We calculated the estimated Vickers hardness and formation energy of 7 crystals that contain nitrogen with SevenNet-l3i5, using SevenNet. The results are listed below.

```
crystal,structure,estimated Vickers hardness (GPa),formation energy (eV/atom)
GaAlN2,P3m1,16,-0.9784
AlBN2,R3m,15,-0.9599
AlGa2P2N,Imm2,6,-0.4319
AlGa3PN3,Pm,9,-0.4265
Ga3AsPN,P3m1,5,-0.1789
AlIn5As4N2,Pmm2,3,-0.0920
GaIn5N6,R3,8,-0.0302
```

- Of all entries, GaIn5N6 has the highest formation energy (-0.0302 eV/atom) and GaAlN2 the lowest formation energy (-0.9784 eV/atom).
- Compared pair by pair, the crystal whose formation energy is higher usually has the lower estimated Vickers hardness.
- GaIn5N6 and Ga3AsPN run counter to this tendency. The formation energy of GaIn5N6 (-0.0302 eV/atom) exceeds that of Ga3AsPN (-0.1789 eV/atom), whereas the estimated Vickers hardness of GaIn5N6 (8 GPa) is higher than that of Ga3AsPN (5 GPa).